We ran r2SCAN calculations in GPAW 26.7.0 for 7 tungsten-doped crystals, and the table gives their maximum gap near the Fermi level and maximum atomic spin moment.

| crystal | crystal structure | defect | max. gap near the Fermi level (eV) | max. spin moment of an atom (μB) |
|---|---|---|---|---|
| Ba2TaBiO6 | R-3 | W-doped, cell of 40 atoms | 1.8 | 0.664 |
| AgReO4 | I4_1/a | W-doped, cell of 24 atoms | 2.1 | 0.160 |
| ZrO2 | P4_2/nmc | W-doped, cell of 24 atoms | 2.7 | 1.440 |
| LiNbCl6 | R-3 | W-doped, cell of 32 atoms | 1.9 | 0.726 |
| YNbO4 | P2/c | W-doped, cell of 24 atoms | 3.0 | 0.689 |
| LuYTa2O8 | C2 | W-doped, cell of 24 atoms | 2.9 | 0.709 |
| LaTaO4 | P2_1/c | W-doped, cell of 24 atoms | 2.8 | 0.645 |

Knowing the maximum atomic spin moment of a crystal in this table tells little about its maximum gap near the Fermi level. W-doped YNbO4 tops the table in maximum gap near the Fermi level with 3.0 eV, while W-doped Ba2TaBiO6 comes last with 1.8 eV.